Change in volume per atom and distance to the site's neighbours for a set of point defects in crystals that contain bismuth

This table gives the change in volume per atom and distance to the site's neighbours of 7 point defects in crystals that contain bismuth. The figures were calculated, using MACE-MPA-0+D3(BJ) within MACE.

```json
[
  {"crystal": "BiVO4", "crystal structure": "I4_1/a", "defect": "6.25% Cl", "change in volume (%)": 4.436, "mean distance to neighbours (Å)": 2.3643},
  {"crystal": "Bi2Sb2Te3Se3", "crystal structure": "R3m", "defect": "16.7% I", "change in volume (%)": 0.579, "mean distance to neighbours (Å)": 3.1259},
  {"crystal": "BiSbTe2S", "crystal structure": "R3m", "defect": "P-doped, cell of 35 atoms", "change in volume (%)": -0.669, "mean distance to neighbours (Å)": 2.8954},
  {"crystal": "CuBiSeO", "crystal structure": "P4/nmm", "defect": "P-doped, cell of 32 atoms", "change in volume (%)": 4.358, "mean distance to neighbours (Å)": 2.5729},
  {"crystal": "Bi2SO5", "crystal structure": "Aem2", "defect": "Sn-doped, cell of 32 atoms", "change in volume (%)": -1.958, "mean distance to neighbours (Å)": 2.4639},
  {"crystal": "BiI", "crystal structure": "C2/m", "defect": "Sn-doped, cell of 24 atoms", "change in volume (%)": 0.174, "mean distance to neighbours (Å)": 3.0702},
  {"crystal": "Bi2Se3", "crystal structure": "R-3m", "defect": "4.76% Cl", "change in volume (%)": 0.562, "mean distance to neighbours (Å)": 3.1388}
]
```

The largest change in volume per atom in the table belongs to BiVO4 with 6.25% Cl, at 4.436 %, and the smallest to Sn-doped Bi2SO5, at -1.958 %. The distance to the site's neighbours and the change in volume per atom show no obvious connection across these crystals. The mean change in volume per atom is 2.279 % among the 3 crystals that contain oxygen and 0.161 % among those that do not.